Exercise: Fermi velocities for crystals of space group P4/mmm

The Fermi velocities of 10 crystals of space group P4/mmm were calculated with r2SCAN. The program was VASP. The results are in the table. All structures were first relaxed. This was done with PBEsol. The mean atomic mass was worked out from the formula. It is not a result of the calculations.

| crystal | mean atomic mass (u) | mean Fermi velocity (×10⁵ m/s) |
|---|---|---|
| V2MnNi | 54 | 2.454 |
| TaCo2Ag | 102 | 4.296 |
| MgFeO2 | 28 | 4.615 |
| Mg2CoAg | 54 | 5.082 |
| NiAg3 | 96 | 5.787 |
| InTlAs2 | 117 | 8.099 |
| InTlSb2 | 141 | 8.708 |
| InTlBi2 | 184 | 8.994 |
| InAu2Sb | 158 | 9.125 |
| CaTe3 | 106 | 16.182 |

Crystals with a higher Fermi velocity mostly have a higher mean atomic mass as well. The trend has exceptions. One is Mg2CoAg. Its Fermi velocity is 5.082 ×10⁵ m/s, above the 4.296 ×10⁵ m/s of TaCo2Ag. But its mean atomic mass, 54 u, is lower than the 102 u of TaCo2Ag. CaTe3 and InTlSb2 give a second exception. CaTe3 has the higher Fermi velocity, 16.182 ×10⁵ m/s against 8.708 ×10⁵ m/s. Yet its mean atomic mass is lower, at 106 u against 141 u for InTlSb2.